Calculations with PBE, performed in VASP 6.6.1, yield the volume per atom, density and formation energy of the 11 crystals that contain carbon listed below. Mean atomic masses are included for reference. They are fixed by the formula and are not calculated quantities.

```
crystal           mean atomic mass (u)  volume per atom (Å³)  density (g/cm³)  formation energy (eV/atom)
Ta5NbC6 (P-3m1)                   89.1                 11.24             13.2                     −0.6417
CrMoC2 (R-3m)                     43.0                  9.61              7.4                      0.0852
TaSi2Ge2C (Cm)                    65.7                 17.46              6.3                      0.3072
SiPbC2 (P-4m2)                    64.8                 14.09              7.6                      0.7383
GaMo4P2C (P-3m1)                  65.9                 14.17              7.7                     −0.2532
Si4SnC5 (Imm2)                    29.1                 11.50              4.2                     −0.0072
PtSi2SnC2 (Imm2)                  65.7                 14.36              7.6                     −0.0403
HfV3C4 (C2/m)                     47.4                  9.89              8.0                     −0.5458
NbSi2Ge2C (P3m1)                  51.1                 15.87              5.3                      0.2508
RbAgC2N2 (R-3)                    40.9                 27.62              2.5                     −0.0680
Si7C (R3m)                        26.1                 17.92              2.4                      0.2222
```

- The volume per atom ranges from 9.61 Å³ for CrMoC2 to 27.62 Å³ for RbAgC2N2.
- A larger volume per atom goes, as a rule, with a lower density.
- An exception is GaMo4P2C compared with CrMoC2. Although GaMo4P2C has the larger volume per atom, 14.17 Å³ against 9.61 Å³, its density of 7.7 g/cm³ is higher than the 7.4 g/cm³ of CrMoC2.
- The atoms of GaMo4P2C are on average heavier than those of CrMoC2, at 65.9 u against 43.0 u. This is the reason why GaMo4P2C is denser despite its larger volume per atom.